### Calculated change in volume per atom and distance to the site's neighbours of gallium-doped crystals

The following table contains calculated values of change in volume per atom and distance to the site's neighbours for 10 gallium-doped crystals. The calculations were carried out in UPET with PET-MAD-S 1.6.

```
crystal,crystal structure,defect,change in volume (%),mean distance to neighbours (Å)
ZrCo2Si2,I4/mmm,"Ga-doped, cell of 25 atoms",0.892,2.3251
ZnAl4Ni,I422,"Ga-doped, cell of 24 atoms",0.645,2.5625
SiGe,R3m,"Ga-doped, cell of 32 atoms",0.540,2.3932
ScAlN2,C2/m,"Ga-doped, +1% biaxial strain in the (001) plane, cell of 32 atoms",0.318,2.1717
Si2Ge3C,Cm,"Ga-doped, cell of 36 atoms",-0.208,2.0229
Ge9Sn,R3m,"Ga-doped, cell of 30 atoms",-0.314,2.4560
In2Hg5Te8,I-4m2,"Ga-doped, cell of 30 atoms",-1.073,2.6751
Au2Bi,cubic Laves,"Ga-doped, cell of 24 atoms",-1.297,3.3100
Si3Ge3SnC,Pmm2,"Ga-doped, cell of 32 atoms",-1.904,2.4279
HfSnO4,Cmmm,"Ga-doped, cell of 24 atoms",-2.011,2.0134
```

The largest change in volume per atom in the table is found for Ga-doped ZrCo2Si2 (0.892 %), and the smallest change in volume per atom for Ga-doped HfSnO4 (-2.011 %). In this table, change in volume per atom and distance to the site's neighbours are not related in any clear way. The table can be split into the 3 crystals that contain tin and the rest. The mean change in volume per atom is -1.410 % for the first group and -0.026 % for the second.